**Films that contain gallium: band gap, density of states near the Fermi level and surface energy**

Here we report the band gap, density of states near the Fermi level and surface energy for 8 films that contain gallium, all calculated with PBEsol using VASP.

| crystal | crystal structure | film | band gap (eV) | DOS within 0.2 eV of the Fermi level (states/eV per atom) | surface energy (J/m²) |
|---|---|---|---|---|---|
| Ti2Ga(10-10) | P6_3/mmc | 11.6 Å | 0.000 | 1.5 | 2.3 |
| TiGa(110) | P4/mmm | 21.6 Å | 0.000 | 0.8 | 1.6 |
| TaAlGa2(100) | I-4m2 | 5.7 Å | 0.000 | 0.7 | 2.0 |
| Ga4Ni3(001) | C2/m | 9.1 Å | 0.000 | 0.5 | 1.3 |
| Ta2GaC(10-10) | P6_3/mmc | 5.4 Å | 0.000 | 0.5 | 2.8 |
| Nb4GaSe8(001) | F-43m | 10.4 Å | 0.000 | 0.4 | 0.4 |
| Li2Ga(010) | Cmcm | 14.0 Å | 0.000 | 0.4 | 1.3 |
| GaInTe2(11-20) | R-3m | 6.4 Å | 0.000 | 0.3 | 0.4 |

The data show a tendency for the density of states near the Fermi level to follow the surface energy, so crystals with a higher surface energy mostly show a higher density of states near the Fermi level. The tendency does not hold for Ta2GaC(10-10) and TiGa(110). Although Ta2GaC(10-10) has a higher surface energy (2.8 J/m², against 1.6 J/m² for TiGa(110)), its density of states near the Fermi level of 0.5 states/eV per atom is lower than the 0.8 states/eV per atom of TiGa(110).